Computed density and lattice parameter a of crystals of space group P-62m that contain tellurium

The following table covers 6 crystals of space group P-62m that contain tellurium and gives their density and lattice parameter a as calculated with PBE in the unnamed plane-wave code. The formula alone sets the mean atomic mass, so this column is not a calculated result.

```
crystal	mean atomic mass (u)	density (g/cm³)	a (Å)
Lu8Te	169.7	9.813	9.006
Sc8Te	54.1	3.684	8.484
Lu5Sc3Te	126.4	7.719	8.851
Lu3Sc5Te	97.5	6.237	8.649
Zr6MnTe2	95.3	7.392	7.820
Zr12MnNiTe4	95.5	7.434	7.811
```

In general, where the lattice parameter a is larger, the mean atomic mass is higher too. One exception is Sc8Te compared with Zr12MnNiTe4. Its lattice parameter a is larger (8.484 Å against 7.811 Å), while its mean atomic mass is lower (54.1 u against 95.5 u).

Averaged over the 3 crystals that contain lutetium, the lattice parameter a is 8.835 Å. The other crystals average 8.038 Å. Lu8Te has the largest lattice parameter a in the table, at 9.006 Å, and Zr12MnNiTe4 the smallest, at 7.811 Å.